### Calculated ionisation energy and net spin moment per atom for single layers

We calculated the ionisation energy and net spin moment per atom of 6 single layers with LDA, using GPAW 26.7.0, and collected the results in the table below. The calculations were carried out on structures relaxed with PBEsol.

```
crystal    ionisation energy (eV)  net moment per atom (μB)
MnBi2Se4                      5.3                      0.71
MnBi2S4                       5.6                      0.71
CrCoS2Br2                     5.7                      0.50
CrCl3                         6.6                      0.75
MnBi2Te4                      4.9                      0.71
CrCoCl6                       6.5                      0.38
```

Within this set of crystals, the ionisation energy showed no clear dependence on the net spin moment per atom. Among these crystals, the net spin moment per atom was largest for CrCl3, with 0.75 μB, and smallest for CrCoCl6, with 0.38 μB. The 3 crystals that contain chromium had a mean net spin moment per atom of 0.54 μB, compared with 0.71 μB for the others.